This table holds the density, formation energy and mean nearest-neighbour distance that I calculated for 13 crystals of space group Fm-3m. The calculations were done with PET-OMat-S in UPET 0.3.1. I did not calculate the mean atomic mass. It is taken from the formula of each crystal.

| crystal | density (g/cm³) | mean atomic mass (u) | formation energy (eV/atom) | mean nearest-neighbour distance (Å) |
|---|---|---|---|---|
| SnPb3 | 9.9 | 185.08 | 0.04 | 3.4339 |
| Au7Mo | 17.1 | 184.34 | 0.22 | 2.9383 |
| CoPt7 | 19.5 | 178.06 | -0.03 | 2.7784 |
| LiPt7 | 18.9 | 171.56 | -0.26 | 2.7748 |
| Hf3Sn | 12.6 | 163.55 | -0.02 | 3.0400 |
| Rb2InAuI6 | 4.9 | 124.41 | -0.88 | 3.2113 |
| Pd7Sb | 11.3 | 108.34 | -0.24 | 2.8222 |
| MnNi6Pt | 10.6 | 75.27 | -0.10 | 2.5514 |
| Cs2NaSbCl6 | 3.1 | 62.33 | -1.74 | 2.9238 |
| In2Co6CN | 8.9 | 60.93 | -0.04 | 2.0770 |
| Li3Cd | 3.0 | 33.31 | -0.19 | 2.8727 |
| Li6VCl8 | 2.3 | 25.08 | -1.84 | 2.5352 |
| Mg2FeH6 | 2.8 | 12.28 | -0.31 | 1.7150 |

The mean atomic mass and the formation energy tend to rise together: a higher mean atomic mass usually comes with a higher formation energy. This does not hold for LiPt7 and In2Co6CN. Although LiPt7 has the higher mean atomic mass (171.56 u against 60.93 u), its formation energy of -0.26 eV/atom is lower than that of In2Co6CN, -0.04 eV/atom. Comparing Rb2InAuI6 with Li3Cd gives another exception. Rb2InAuI6 has the higher mean atomic mass, 124.41 u compared with 33.31 u. Its formation energy, however, is lower, with -0.88 eV/atom for Rb2InAuI6 and -0.19 eV/atom for Li3Cd. I find the highest formation energy for Au7Mo (0.22 eV/atom) and the lowest for Li6VCl8 (-1.84 eV/atom).